The table below lists the density of states near the Fermi level and surface energy of 8 films that contain tantalum, all calculated with PBE in GPAW 26.7.0.

| crystal | crystal structure | film | DOS within 0.2 eV of the Fermi level (states/eV per atom) | surface energy (J/m²) |
|---|---|---|---|---|
| TiTaSiGe(100) | Pmn2_1 | 3.5 Å | 1.18 | 1.696 |
| Ta2Si(101) | I4/mcm | 5.9 Å | 0.90 | 2.583 |
| TaNbN(100) | P4/nmm | 4.7 Å | 0.80 | 2.430 |
| TaW2(10-10) | CdI2 type | 11.8 Å | 0.68 | 3.347 |
| TiTaAlC(11-20) | P6_3mc | 4.6 Å | 0.63 | 2.614 |
| TaWO4(010) | Cmmm | 14.2 Å | 0.45 | 1.201 |
| HfTaN2(11-20) | P-6m2 | 6.1 Å | 0.44 | 2.294 |
| Ta4WC5(100) | I4/m | 7.1 Å | 0.35 | 2.023 |

Looking down the density of states near the Fermi level column, the largest value belongs to TiTaSiGe(100) (1.18 states/eV per atom) and the smallest to Ta4WC5(100) (0.35 states/eV per atom). In this table, the density of states near the Fermi level and the surface energy show no clear relation to each other.